**Computed effective hole mass and band gap across crystals that contain tantalum**

For this exercise we computed the effective hole mass and band gap of 12 crystals that contain tantalum with r2SCAN, using VASP 6.6.1, and collected the results in the following table. Only the mean atomic mass stands apart here, as it is obtained from the formula and not from the calculations.

\begin{tabular}{lrrrr}
\hline
crystal & structure & mean atomic mass (u) & hole mass (mₑ) & band gap (eV) \\
\hline
TaIrSn & half-Heusler & 164 & 0.7 & 1.2 \\
TaInPt & half-Heusler & 164 & 0.3 & 1.2 \\
TaIrGe & half-Heusler & 149 & 0.6 & 1.2 \\
TaIrSi & half-Heusler & 134 & 0.7 & 1.0 \\
TaSeN & C2/m & 91 & 0.9 & 0.6 \\
NaLiTa2Se6 & Amm2 & 87 & 0.8 & 1.2 \\
ScTaPb2O6 & C2/m & 74 & 0.7 & 2.8 \\
La5YTa2O14 & C2/m & 62 & 2.2 & 3.8 \\
La3Y3Ta2O14 & Pm & 58 & 2.0 & 4.0 \\
LuYSc2Ta4O16 & C2 & 56 & 2.1 & 4.3 \\
ScTaO4 & P-4m2 & 48 & 1.2 & 3.0 \\
LiTaTeO6 & Imma & 46 & 1.3 & 3.0 \\
\hline
\end{tabular}

- As a rule, though not without exceptions, the crystals whose mean atomic mass is higher are those whose effective hole mass is smaller.
- Contrary to this tendency, La5YTa2O14 has a higher mean atomic mass than ScTaO4 (62 u against 48 u), while its effective hole mass is larger (2.2 mₑ against 1.2 mₑ).
- You will find one more exception when you look at TaSeN and ScTaPb2O6: the mean atomic mass of TaSeN is higher, 91 u against 74 u, while its effective hole mass is still larger, 0.9 mₑ compared with 0.7 mₑ.
- Of all the crystals here, La5YTa2O14 has the largest effective hole mass (2.2 mₑ), while TaInPt has the smallest (0.3 mₑ).